## Results for crystals of space group P-3m1 that contain rhodium: elastic constant C12, elastic constant C44 and minimum optical phonon frequency

The elastic constant C12, elastic constant C44 and minimum optical phonon frequency of 7 crystals of space group P-3m1 that contain rhodium were computed with PET-OMat-S. UPET was used for all runs, and the table shows the results.

| crystal | C12 (GPa) | C44 (GPa) | min. optical phonon at Γ (cm⁻¹) |
|---|---|---|---|
| NiRh2Ge3 | 150 | 1.7 | -59.2 |
| TiNb3Al2Rh6 | 207 | 5.0 | 30.3 |
| Cs4CuRhC4 | 20 | 3.9 | 35.9 |
| CoRh | 138 | 97.4 | 74.8 |
| AuRhSn2 | 74 | 40.4 | 74.9 |
| Al6Co2RhIr3 | 142 | 75.1 | 79.9 |
| InFe2Rh3 | 131 | 58.2 | 115.4 |

At the top of the range in minimum optical phonon frequency is InFe2Rh3, with 115.4 cm⁻¹. At the bottom is NiRh2Ge3, with -59.2 cm⁻¹. As a tendency, the elastic constant C44 is higher in crystals whose minimum optical phonon frequency is higher. InFe2Rh3 and CoRh go against this. InFe2Rh3 has a higher minimum optical phonon frequency (115.4 cm⁻¹ against 74.8 cm⁻¹), yet its elastic constant C44 is lower (58.2 GPa against 97.4 GPa). CoRh and AuRhSn2 are close in minimum optical phonon frequency, at 74.8 cm⁻¹ and 74.9 cm⁻¹. In elastic constant C44 they are far apart, at 97.4 GPa and 40.4 GPa. Imaginary phonon frequencies are shown in the table with a negative sign. Any such value means that this form of the structure is not stable.